**Calculated maximum zone-centre phonon frequency without LO shift and estimated Vickers hardness for crystals of space group Imm2**

For 16 crystals of space group Imm2, maximum zone-centre phonon frequency without LO shift and estimated Vickers hardness were computed using PET-MAD-S 1.6 in UPET, and the results are collected below.

| crystal | max. phonon at Γ, no LO shift (cm⁻¹) | estimated Vickers hardness (GPa) |
|---|---|---|
| In5SbP4 | 328 | 4 |
| Ga2InSb2As | 229 | 4 |
| Al2Ga2InAs5 | 382 | 6 |
| Ga5Sb2As2P | 337 | 6 |
| Al6InAs6P | 432 | 6 |
| Si3Ge2Sn | 462 | 6 |
| Al5As4P | 423 | 6 |
| Al5As3P2 | 434 | 6 |
| Ga2InAsN2 | 557 | 6 |
| AlIn2AsN2 | 661 | 7 |
| Al2GaP3 | 438 | 7 |
| Si4SnC | 593 | 9 |
| Al3AsPN | 549 | 9 |
| Ga2BP3 | 673 | 11 |
| Ga2In3N5 | 661 | 11 |
| Ge2SnC3 | 729 | 19 |

Of all entries, Ge2SnC3 has the highest maximum zone-centre phonon frequency without LO shift (729 cm⁻¹) and Ga2InSb2As the lowest (229 cm⁻¹). Crystals with a higher maximum zone-centre phonon frequency without LO shift mostly have a higher estimated Vickers hardness as well, though not in every case.

Ga2InAsN2 and Al2GaP3 go against this: Ga2InAsN2 has the higher maximum zone-centre phonon frequency without LO shift (557 cm⁻¹ against 438 cm⁻¹), yet its estimated Vickers hardness is lower, 6 GPa against 7 GPa. Likewise for AlIn2AsN2 against Al3AsPN: the maximum zone-centre phonon frequency without LO shift of AlIn2AsN2 is higher, 661 cm⁻¹ against 549 cm⁻¹, yet its estimated Vickers hardness is lower, 7 GPa against 9 GPa.